## Computed surface energy and mean nearest-neighbour distance in films with (0001) faces

Using SevenNet with SevenNet-0, I calculated the surface energy and mean nearest-neighbour distance of 11 films with (0001) faces, as listed below.

```
crystal        crystal structure    film  surface energy (J/m²)  mean nearest-neighbour distance (Å)
Nb2Mn(0001)                P-3m1   5.7 Å                  2.331                                2.578
Ge3N4(0001)               P6_3/m   4.6 Å                  1.867                                1.800
Ni(0001)                     hcp  10.2 Å                  1.679                                2.477
Gd2O3(0001)                P-3m1  11.7 Å                  0.785                                2.325
ZnSnO3(0001)                 R-3  19.1 Å                  0.318                                2.029
HfCu2P2(0001)              P-3m1  12.2 Å                  0.523                                2.344
Co2Ni(0001)            CdI2 type   6.0 Å                  1.835                                2.484
TaGe2(0001)               P6_222   6.7 Å                  1.167                                2.670
FeCo2(0001)                P-3m1  12.1 Å                  1.288                                2.382
Ag(0001)                P6_3/mmc   4.8 Å                  0.772                                2.945
Nb3S4(0001)               P6_3/m   6.7 Å                  0.773                                2.425
```

Plotting the surface energy against the mean nearest-neighbour distance for these crystals gave no clear pattern. The smallest mean nearest-neighbour distance belonged to Ge3N4(0001) (1.800 Å) and the largest mean nearest-neighbour distance to Ag(0001) (2.945 Å).